# Crystals of space group C2/m: density and volume per atom

Below are 10 crystals of space group C2/m with their density and volume per atom, calculated with PBE using VASP. The mean atomic mass comes straight from the formula, not from the calculations.

| crystal | density (g/cm³) | volume per atom (Å³) | mean atomic mass (u) |
|---|---|---|---|
| ZrTa2C2 | 11.7 | 13.57 | 95.43 |
| Co | 9.5 | 10.29 | 58.93 |
| In2C | 7.3 | 18.33 | 80.55 |
| Ta2Al5 | 7.2 | 16.28 | 70.97 |
| Ge2Sn | 6.3 | 23.25 | 87.99 |
| Ti36H | 4.6 | 16.92 | 46.60 |
| Y4S3N2 | 4.1 | 21.34 | 53.31 |
| CdS2 | 4.1 | 23.62 | 58.84 |
| Cs | 1.9 | 115.62 | 132.91 |
| Cl | 1.7 | 35.04 | 35.45 |

On the whole, the volume per atom drops as the density rises, though not in every case. ZrTa2C2 and Co are an exception. ZrTa2C2 has a higher density than Co (11.7 g/cm³ and 9.5 g/cm³), but a larger volume per atom (13.57 Å³ and 10.29 Å³). The mean atomic mass explains it. For ZrTa2C2 it is 95.43 u, for Co only 58.93 u, so ZrTa2C2 ends up denser despite its larger volume per atom.

As a rule, PBE overestimates volumes slightly and so underestimates densities slightly.